## Results of a calculation of ionisation energy, band gap and electron affinity for films with (010) faces

Collected here are the ionisation energy, band gap and electron affinity of 10 films with (010) faces. None of the values is taken from experiment, since each was obtained in a PBE0@PBE calculation with GPAW 26.7.0. As a preliminary step, the crystal structures had been relaxed with LDA, and these structures were then used unchanged.

```
crystal          crystal structure    film  ionisation energy (eV)  band gap (eV)  electron affinity (eV)
ZrHfO4(010)                   Pmmn   7.1 Å                   7.265          6.135                    1.13
SrLiSb(010)                   Pnma   7.1 Å                   4.045          2.412                    1.63
YTaO4(010)                    P2/c   5.4 Å                   9.262          7.479                    1.78
Al3GaSbAs3(010)                 Cm   4.1 Å                   6.118          2.986                    3.13
Ga3AlAs4(010)                   Cm   7.9 Å                   5.984          2.728                    3.26
ZnCd2Te2Se(010)               Imm2  10.9 Å                   5.974          2.631                    3.34
Ta2O5(010)                    Cmmm  12.9 Å                   7.179          3.484                    3.70
Al3Sb2As(010)                 Imm2  19.0 Å                   5.584          1.753                    3.83
Si2GeN4(010)                P2_1/m   7.4 Å                   7.034          3.087                    3.95
SnSiO4(010)                   Cmmm  12.7 Å                   8.955          4.266                    4.69
```

Crystals with a higher ionisation energy tend to have a larger band gap as well, although the trend is not strict. An exception to the trend appears when Al3Sb2As(010) is compared with SrLiSb(010). The ionisation energy of Al3Sb2As(010), 5.584 eV, is higher than that of SrLiSb(010), 4.045 eV, and still its band gap is smaller, 1.753 eV against 2.412 eV.